The maximum zone-centre phonon frequency without LO shift, shear modulus and transverse speed of sound of crystals that contain hafnium

SevenNet was used to compute the maximum zone-centre phonon frequency without LO shift, shear modulus and transverse speed of sound of 12 crystals that contain hafnium with SevenNet-l3i5. The table collects the results.

<table>
<tr><th>crystal</th><th>structure</th><th>max. phonon at Γ, no LO shift (cm⁻¹)</th><th>shear modulus (GPa)</th><th>transverse speed of sound (km/s)</th></tr>
<tr><td>CsRbHfCl6</td><td>F-43m</td><td>317.46</td><td>3.8</td><td>1.1</td></tr>
<tr><td>HfSi3Se8</td><td>C2/m</td><td>363.53</td><td>25.2</td><td>2.1</td></tr>
<tr><td>HfVN2</td><td>P4/mmm</td><td>406.04</td><td>84.1</td><td>2.9</td></tr>
<tr><td>CaHfSO2</td><td>P4/mmm</td><td>487.16</td><td>63.2</td><td>3.4</td></tr>
<tr><td>HfNiRuSi2</td><td>Cccm</td><td>487.97</td><td>44.0</td><td>2.2</td></tr>
<tr><td>Zr2HfTiN2</td><td>Pm</td><td>489.41</td><td>32.3</td><td>2.0</td></tr>
<tr><td>Hf3Mo2N5</td><td>Immm</td><td>569.60</td><td>66.4</td><td>2.4</td></tr>
<tr><td>Hf8C5</td><td>R-3m</td><td>642.29</td><td>85.7</td><td>2.6</td></tr>
<tr><td>CaHf2O5</td><td>Cmcm</td><td>706.32</td><td>54.5</td><td>2.8</td></tr>
<tr><td>BaHf2PbO6</td><td>P4/mmm</td><td>709.71</td><td>87.3</td><td>3.1</td></tr>
<tr><td>Ba2HfPbO6</td><td>Fm-3m</td><td>722.84</td><td>72.8</td><td>3.0</td></tr>
<tr><td>HfGe2SnO8</td><td>Cmm2</td><td>785.58</td><td>103.2</td><td>3.8</td></tr>
</table>

At the top for maximum zone-centre phonon frequency without LO shift stands HfGe2SnO8, with 785.58 cm⁻¹. At the bottom stands CsRbHfCl6, with 317.46 cm⁻¹. There is a clear trend. A higher maximum zone-centre phonon frequency without LO shift tends to come with a higher shear modulus. A few crystals may break it. CaHf2O5 and HfVN2 go against the trend. The maximum zone-centre phonon frequency without LO shift is 706.32 cm⁻¹ for CaHf2O5 and 406.04 cm⁻¹ for HfVN2. But the shear modulus is 54.5 GPa for CaHf2O5 and 84.1 GPa for HfVN2, so it is lower for CaHf2O5. The 5 crystals that contain oxygen have a mean maximum zone-centre phonon frequency without LO shift of 682.32 cm⁻¹. The others average 468.04 cm⁻¹.